# Calculated density of states near the Fermi level and formation energy of crystals of space group C2/m

The density of states near the Fermi level and formation energy shown here for 9 crystals of space group C2/m come from PBE calculations run in SIESTA. The mean atomic mass column comes straight from the chemical formula, not from the calculations.

| crystal | DOS within 0.2 eV of the Fermi level (states/eV per atom) | formation energy (eV/atom) | mean atomic mass (u) |
|---|---|---|---|
| TaWC | 0.365 | -0.3838 | 126 |
| W2Mo5 | 0.578 | -0.0014 | 121 |
| ScBN2 | 0.115 | -1.2774 | 21 |
| Nb4AlN5 | 0.342 | -1.2310 | 47 |
| HfTi2 | 1.085 | 0.0317 | 91 |
| Ge3Sn4 | 0.467 | 0.1855 | 99 |
| CaLi4LaGe4 | 0.303 | -0.5574 | 50 |
| Mg2Ag5 | 0.262 | -0.1835 | 84 |
| Si2C | 0.187 | 0.2362 | 23 |

The density of states near the Fermi level and the mean atomic mass mostly move together, so a higher density of states near the Fermi level usually means a higher mean atomic mass. Not every pair fits. The density of states near the Fermi level of HfTi2 is higher than that of TaWC (1.085 states/eV per atom against 0.365 states/eV per atom), and still the mean atomic mass of HfTi2 is lower (91 u against 126 u).